# Elemental crystals and their calculated volume per atom and density

The table below lists 18 elemental crystals with their volume per atom and density. All of these values come from LDA calculations run in the unnamed code.

| crystal | volume per atom (Å³) | density (g/cm³) |
|---|---|---|
| Pt (bcc) | 14.94 | 21.7 |
| Hf (bcc) | 20.43 | 14.5 |
| Pd (Pm-3n) | 14.56 | 12.1 |
| Cu (bcc) | 10.93 | 9.7 |
| Zn (Pm-3n) | 13.67 | 7.9 |
| Te (Pm-3n) | 27.18 | 7.8 |
| Sb (Pm-3n) | 26.20 | 7.7 |
| In (P6/mmm) | 24.97 | 7.6 |
| Co (diamond) | 13.77 | 7.1 |
| I (fcc) | 30.94 | 6.8 |
| Ga (P2_1/m) | 17.38 | 6.7 |
| As (Cmcm) | 20.17 | 6.2 |
| Ge (R-3) | 20.04 | 6.0 |
| Sn (diamond) | 33.91 | 5.8 |
| C (P1) | 5.51 | 3.6 |
| Sc (bcc) | 22.77 | 3.3 |
| Mg (fcc) | 21.78 | 1.9 |
| N (P-1) | 19.32 | 1.2 |

The density spans from 1.2 g/cm³ for N up to 21.7 g/cm³ for Pt. Knowing the volume per atom of a crystal here doesn't let you guess its density. There is no clear pattern between them. To get the density, take the mean atomic mass in u, divide by the volume per atom in Å³, and multiply by 1.6605. The answer is in g/cm³. Take Hf and As, with volume per atom values of 20.43 Å³ and 20.17 Å³. Those are nearly the same, but the density comes out as 14.5 g/cm³ for Hf and 6.2 g/cm³ for As.